## Table of electron affinity, ionisation energy and minimum direct gap for films that contain sulfur

Listed here are the electron affinity, ionisation energy and minimum direct gap of 10 films that contain sulfur. All values were obtained from r2SCAN calculations run in VASP. Structural relaxation was done separately with LDA, and the relaxed structures were used as input.

| crystal | crystal structure | film | electron affinity (eV) | ionisation energy (eV) | minimum direct gap (eV) |
|---|---|---|---|---|---|
| Fe3Te2S4(001) | – | 8 Å, Te at the surface | 4.211 | 4.59 | 0.44 |
| CuAsS(100) | Pnma | 11.2 Å | 4.096 | 4.36 | 0.45 |
| FeS2(001) | – | 8 Å, S at the surface | 4.237 | 5.13 | 0.97 |
| Pb5SeS4(110) | I4/mmm | 11.8 Å | 3.111 | 4.39 | 1.28 |
| ZrSnS4(110) | Imma | 10.2 Å | 4.939 | 6.40 | 1.48 |
| Sb4Te3S3(010) | C2/m | 4.1 Å | 3.518 | 5.04 | 1.56 |
| Ga2S3(100) | Imm2 | 12.6 Å | 3.955 | 6.24 | 2.28 |
| NaLuS2(11-20) | R-3m | 7.6 Å | 2.344 | 5.32 | 2.98 |
| Na2S(110) | antifluorite | 20.3 Å | 1.845 | 4.81 | 3.05 |
| Mg2SeS(11-20) | R3m | 18.2 Å | 2.909 | 6.52 | 3.61 |

- A larger electron affinity mostly goes together with a smaller minimum direct gap in this table.
- An exception is found for ZrSnS4(110) and CuAsS(100): ZrSnS4(110) has the larger electron affinity of the two (4.939 eV against 4.096 eV), yet its minimum direct gap is larger (1.48 eV against 0.45 eV).
- The smallest minimum direct gap is obtained for Fe3Te2S4(001) (0.44 eV) and the largest minimum direct gap for Mg2SeS(11-20) (3.61 eV).